Listed below are the net spin moments per atom of 9 crystals that contain oxygen, as calculated with PBE in CP2K. No calculation is required for the mean atomic mass, which is determined by the formula.

| crystal | structure | net moment per atom (μB) | mean atomic mass (u) |
|---|---|---|---|
| BaCaRuO4 | I4mm | 0.141 | 48.92 |
| VO2 | P2_1/c | 0.333 | 27.65 |
| MnPdO2 | P4/mmm | 0.000 | 48.34 |
| Sr2NiTeO6 | I4/m | 0.200 | 45.75 |
| ScFeAu2O4 | P-3m1 | 0.614 | 69.84 |
| Sr2FePtO6 | P4/mmm | 0.466 | 52.22 |
| CaTi4O8 | R-3m | 0.098 | 27.66 |
| Sr2RuBiO6 | C2/m | 0.000 | 58.13 |
| LaCr2BO6 | R32 | 0.600 | 34.97 |

No clear relation between net spin moment per atom and mean atomic mass is apparent in this table.